I calculated the density and volume per atom of 9 crystals of two elements with TPSS. The program used was VASP 6.6.1. The results are collected in the table. Unlike the other values, the mean atomic mass is not a result of the calculations. It is taken from the formula.

| crystal | structure | mean atomic mass (u) | density (g/cm³) | volume per atom (Å³) |
|---|---|---|---|---|
| Pb6O | P-31c | 180 | 11.046 | 27.04 |
| InAg | CsCl type | 111 | 8.998 | 20.55 |
| Ni5Ge3 | C2/c | 64 | 8.746 | 12.14 |
| NbN | NiAs type | 53 | 7.984 | 11.12 |
| SnC | R3m | 65 | 6.609 | 16.42 |
| NiSi | Pmmn | 43 | 6.382 | 11.29 |
| ZnTe | zinc blende | 96 | 5.600 | 28.61 |
| ZnO | wurtzite | 41 | 5.545 | 12.18 |
| SiC | wurtzite | 20 | 3.203 | 10.39 |

Most crystals with a higher mean atomic mass also show a higher density. This does not have to hold for every pair. Comparing ZnTe and NbN shows an exception. The mean atomic mass is higher for ZnTe (96 u) than for NbN (53 u). The density, however, is lower for ZnTe (5.600 g/cm³) than for NbN (7.984 g/cm³). The atoms of ZnTe are heavier, but ZnTe is still less dense than NbN. The reason is that its atoms take up more room. The volume per atom is 28.61 Å³ for ZnTe and 11.12 Å³ for NbN. Density is mean atomic mass divided by volume per atom, so the larger volume decides it.